Here are 8 crystals that contain selenium. The columns show mean nearest-neighbour distance and net spin moment per atom. These are calculated values. The method is PBE, and the program is GPAW 26.7.0.

```
crystal      structure  mean nearest-neighbour distance (Å)  net moment per atom (μB)
KCrSe2            R-3m                                 2.76                       0.8
Ba2CuSe3           P-6                                 2.63                       0.1
Mn2ZnSe4        spinel                                 2.51                       1.1
ZnCr2Se4        spinel                                 2.50                       0.9
YFeNi4Se8        F-43m                                 2.47                       0.1
Mn3ZnSe3S           Pm                                 2.47                       1.9
Al3Fe3Se4O4        R3m                                 2.09                       0.7
FeHSe2            Pnnm                                 1.89                       0.2
```

The net spin moment per atom and the mean nearest-neighbour distance show no clear relation in this table. Consider the crystals that contain zinc. There are 3 of them. On average their net spin moment per atom is 1.3 μB, against 0.4 μB for the others.